Here we summarize LDA calculations in GPAW 26.7.0 of the band gap and effective electron mass for 13 crystals of space group P-3m1. The structures used here come from an earlier relaxation with rev-vdW-DF2. The mean atomic mass is not a result of the calculations. It follows directly from the formula.

| crystal | band gap (eV) | electron mass (mₑ) | mean atomic mass (u) |
|---|---|---|---|
| Sc2Ge2S5 | 0.89 | 0.354 | 43.9 |
| MoTeSe | 0.40 | 0.577 | 100.8 |
| In2GeBi2S7 | 0.37 | 0.269 | 78.7 |
| PtSnS4 | 0.48 | 0.403 | 73.7 |
| WMoO4 | 0.37 | 0.647 | 57.3 |
| ZrSnS4 | 0.69 | 0.467 | 56.4 |
| WMoSe4 | 0.82 | 0.567 | 99.3 |
| Ga2Ge2O5 | 0.67 | 0.974 | 40.5 |
| Sc2GeSb2Se7 | 0.37 | 0.264 | 79.9 |
| HfSnS4 | 0.79 | 0.432 | 70.9 |
| Y2Ge2Te5 | 0.86 | 0.170 | 106.8 |
| Sc4PbTe7 | 0.41 | 0.795 | 106.7 |
| WMoTe4 | 0.71 | 0.489 | 131.7 |

In this table, Ga2Ge2O5 has the largest effective electron mass, at 0.974 mₑ, and Y2Ge2Te5 the smallest, at 0.170 mₑ. Across the table, the effective electron mass does not follow the band gap in any obvious way.